The table lists the density, volume per atom and formation energy of 7 crystals of space group P6_3/mmc, calculated with LDA in VASP.

\begin{tabular}{lrrr}
\hline
crystal & density (g/cm³) & volume per atom (Å³) & formation energy (eV/atom) \\
\hline
TiMn2 & 7.37 & 11.847 & -0.34 \\
Cr2GaC & 7.36 & 10.481 & -0.21 \\
SnSe2 & 6.49 & 23.608 & -0.18 \\
ZrP & 5.67 & 17.883 & -1.51 \\
Zn2Ag & 9.32 & 14.165 & -0.04 \\
CoGe & 7.05 & 15.500 & 0.17 \\
Co2Si & 8.00 & 10.095 & -0.52 \\
\hline
\end{tabular}

No crystal in the table exceeds the volume per atom of SnSe2, which is 23.608 Å³. None falls below that of Co2Si, which is 10.095 Å³. A higher density generally goes with a smaller volume per atom.

An exception is Zn2Ag. With a higher density than Cr2GaC (9.32 g/cm³ and 7.36 g/cm³), it has the larger volume per atom (14.165 Å³ and 10.481 Å³). The mean atomic mass of Zn2Ag is 80 u, that of Cr2GaC is 46 u. Since density is mean atomic mass over volume per atom, the heavier atoms make Zn2Ag denser than Cr2GaC, despite its larger volume per atom.